Crystals that contain silicon: calculated density, bulk modulus and formation energy

The table below lists the density, bulk modulus and formation energy of 18 crystals that contain silicon, all calculated with PET-OMAD-S in UPET 0.3.1. Whether all of these crystals can be made is not something calculations of this kind can show, and some exist only on paper.

| crystal | density (g/cm³) | bulk modulus (GPa) | formation energy (eV/atom) |
|---|---|---|---|
| Si9Sn (R3m) | 2.9 | 79.63 | 0.063 |
| SrCa3Si8 (C222) | 2.9 | 60.38 | -0.426 |
| Mg14SiGeN12 (I222) | 3.1 | 118.87 | -0.803 |
| SiGe (P-3m1) | 3.9 | 76.12 | 0.017 |
| Si4GeSnC4 (Cm) | 4.5 | 158.30 | 0.162 |
| Y2Al2SiGe (C2/m) | 4.7 | 85.70 | -0.700 |
| Si2Ge2Sn3Pb (Fmm2) | 5.6 | 50.95 | 0.159 |
| Ti3MoSi2Ge2 (Pmm2) | 6.1 | 143.51 | -0.462 |
| HfV3Si4 (Pmm2) | 6.6 | 155.77 | -0.378 |
| TiMoSiGe (P3m1) | 6.7 | 145.85 | -0.371 |
| Mo3Si5Ge (Cm) | 6.8 | 196.26 | -0.530 |
| LaIrSi3 (I4mm) | 7.8 | 122.88 | -0.889 |
| NbWSi3Ge (Amm2) | 8.4 | 181.21 | -0.416 |
| LaRu3SiGe (P6_3/mmc) | 9.0 | 170.51 | -0.519 |
| W3MoSi8 (P2/m) | 9.0 | 212.07 | -0.484 |
| Ag6SiSb (Pmm2) | 9.5 | 97.26 | 0.086 |
| Pt6Si2Ge (P-6) | 16.4 | 217.30 | -0.580 |
| TaPt6SiGe (P-6) | 17.5 | 213.42 | -0.483 |

- At 217.30 GPa, the bulk modulus of Pt6Si2Ge is highest among these crystals, and at 50.95 GPa, that of Si2Ge2Sn3Pb is lowest.
- Sorting the crystals by density reveals a general tendency for the bulk modulus to be higher where the density is higher.
- The trend does not hold for every pair. For Ag6SiSb the density is 9.5 g/cm³, higher than the 4.5 g/cm³ of Si4GeSnC4, but the bulk modulus of Ag6SiSb is 97.26 GPa, which is lower than the 158.30 GPa found for Si4GeSnC4.
- The 3 crystals that contain tin have a mean bulk modulus of 96.29 GPa, while the mean for the remaining crystals is 146.47 GPa.